Computed band gaps for a set of crystals of space group P31m

The following table holds results for 11 crystals of space group P31m, namely their band gaps. These were computed with PBE in VASP 6.6.1. The crystal structures used here were relaxed beforehand with PBEsol. Unlike the other columns, the mean atomic mass needs no calculation, since it is fixed by the formula alone.

| crystal | band gap (eV) | mean atomic mass (u) |
|---|---|---|
| B6PN5 | 3.58 | 13.8 |
| Al6PN5 | 3.22 | 21.9 |
| Al5InN6 | 3.08 | 27.8 |
| Sc2AlGa3N6 | 2.49 | 34.2 |
| Al2Ga3InN6 | 2.14 | 38.5 |
| Ga6PN5 | 1.36 | 43.3 |
| Al2Ga3InAs6 | 0.48 | 69.0 |
| AlIn5N6 | 0.31 | 57.1 |
| Fe3Co3NiPd2 | 0.00 | 68.4 |
| In6Sb2As3P | 0.00 | 99.0 |
| In6PN5 | 0.00 | 65.8 |

As a general tendency, the band gap and the mean atomic mass move in opposite directions: crystals whose band gap is larger usually have a lower mean atomic mass. This does not hold for Al2Ga3InAs6 and In6PN5. Although Al2Ga3InAs6 has the larger band gap of the two (0.48 eV against 0.00 eV), its mean atomic mass is higher, at 69.0 u against 65.8 u. The band gap decreases at each step of the series B6PN5 3.58 eV, Al6PN5 3.22 eV, Ga6PN5 1.36 eV, In6PN5 0.00 eV. In this series, one element moves down a group while the rest stay the same.